### Films that contain aluminium and their computed minimum direct gap, ionisation energy and electron affinity

The table below covers 8 films that contain aluminium. For each one it gives the minimum direct gap, ionisation energy and electron affinity as I computed them with PBEsol+D3(BJ) in VASP 6.6.1. Before these calculations, the geometries had already been relaxed with PBE.

```
crystal          crystal structure    film  minimum direct gap (eV)  ionisation energy (eV)  electron affinity (eV)
Al2InP2N(11-20)               P3m1   5.6 Å                    0.682                     5.2                   4.531
AlGa2As2N(100)               I-4m2   3.8 Å                    0.383                     4.9                   4.531
AlInO3(001)                   C2/m  11.7 Å                    0.869                     6.4                   5.539
Al2Ga3As5(100)                Imm2   8.1 Å                    1.081                     5.2                   4.073
Al2CS(11-20)                   R3m  10.4 Å                    0.899                     4.8                   3.916
AlInAs2(11-20)                 R3m   4.2 Å                    1.787                     5.4                   3.708
Al2InN3(11-20)                P3m1   9.8 Å                    1.109                     5.3                   4.166
Al6SbAs4P(010)                  Cm  12.3 Å                    1.237                     5.2                   4.389
```

The minimum direct gap and the electron affinity run against each other fairly well: a larger minimum direct gap mostly means a smaller electron affinity, with some exceptions. It doesn't hold for every pair. For Al6SbAs4P(010) I get a minimum direct gap of 1.237 eV and an electron affinity of 4.389 eV, for Al2CS(11-20) a minimum direct gap of 0.899 eV and an electron affinity of 3.916 eV, so Al6SbAs4P(010) has the larger minimum direct gap but its electron affinity is larger. Of all the entries, AlInO3(001) comes out with the largest electron affinity (5.539 eV), while the smallest electron affinity belongs to AlInAs2(11-20) (3.708 eV).